## Calculated minimum direct gaps, crystals of three elements

This table holds minimum direct gaps of 16 crystals of three elements. None of it is measured. I calculated everything with HSE06@PBE in GPAW. Before computing the values, I relaxed the structures with rev-vdW-DF2. The mean atomic mass is not a calculated result. It follows from the formula.

```
crystal	mean atomic mass (u)	minimum direct gap (eV)
GeSiO3 (R-3)	30	4.843
ZnSn2F6 (Immm)	46	4.567
CaSnCl4 (P4/nmm)	50	4.153
AlBN2 (Pmma)	16	4.016
Ge3SO6 (Cmcm)	35	3.969
GePbO2 (Pnma)	78	3.035
Sn3SeO6 (P-1)	53	2.887
SnPbBr4 (P2/m)	108	2.885
MgPbI4 (R-3m)	123	2.675
PtBrCl (Cc)	103	2.611
SnPbO2 (Cm)	89	2.453
Mo2SeS3 (Cm)	61	1.986
CdSn3O4 (P4mm)	67	1.807
CdPbSe2 (P3m1)	119	1.648
Sb2TeO2 (R3m)	81	1.161
Sb2Te2Se (R3m)	116	0.328
```

GeSiO3 has the largest minimum direct gap in the table, 4.843 eV. Sb2Te2Se has the smallest, 0.328 eV. Where the mean atomic mass is higher, the minimum direct gap is mostly smaller. Compare MgPbI4 and Sb2TeO2. The mean atomic mass of MgPbI4 is higher (123 u against 81 u), but its minimum direct gap, 2.675 eV, is larger than that of Sb2TeO2, 1.161 eV. SnPbBr4 and CdSn3O4 break the tendency too. SnPbBr4 has the higher mean atomic mass (108 u against 67 u), yet its minimum direct gap is larger (2.885 eV against 1.807 eV). I split the table: 4 crystals contain selenium, with a mean minimum direct gap of 1.712 eV. The rest have a mean of 3.181 eV.